### Calculated values: maximum atomic spin moments of crystals that contain sodium

Calculation setup: PW91, code FLEUR MaX-R8.1. The table gives maximum atomic spin moments for 6 crystals that contain sodium. All calculations use structures relaxed previously with PBE. Mean atomic mass is fixed by composition and is listed for reference, not as a result.

```json
[
  {"crystal": "NaGdGa6", "structure": "P4/mmm", "mean atomic mass (u)": 74.8, "max. spin moment of an atom (μB)": 6.976},
  {"crystal": "NaGdInHg", "structure": "P4/nmm", "mean atomic mass (u)": 123.9, "max. spin moment of an atom (μB)": 6.953},
  {"crystal": "NaEuInHg", "structure": "P4/nmm", "mean atomic mass (u)": 122.6, "max. spin moment of an atom (μB)": 6.783},
  {"crystal": "Na4IrO4", "structure": "I4/m", "mean atomic mass (u)": 38.7, "max. spin moment of an atom (μB)": 1.407},
  {"crystal": "NaRuO2", "structure": "R-3m", "mean atomic mass (u)": 39.0, "max. spin moment of an atom (μB)": 0.727},
  {"crystal": "NaTiS2", "structure": "R-3m", "mean atomic mass (u)": 33.7, "max. spin moment of an atom (μB)": 0.505}
]
```

The largest maximum atomic spin moment in the table belongs to NaGdGa6 (6.976 μB), the smallest to NaTiS2 (0.505 μB). Crystals with a larger maximum atomic spin moment tend to have a higher mean atomic mass as well, though not without exceptions. NaGdGa6 and NaGdInHg do not fit the tendency. The maximum atomic spin moment of NaGdGa6 is larger (6.976 μB against 6.953 μB), while its mean atomic mass is lower (74.8 u against 123.9 u).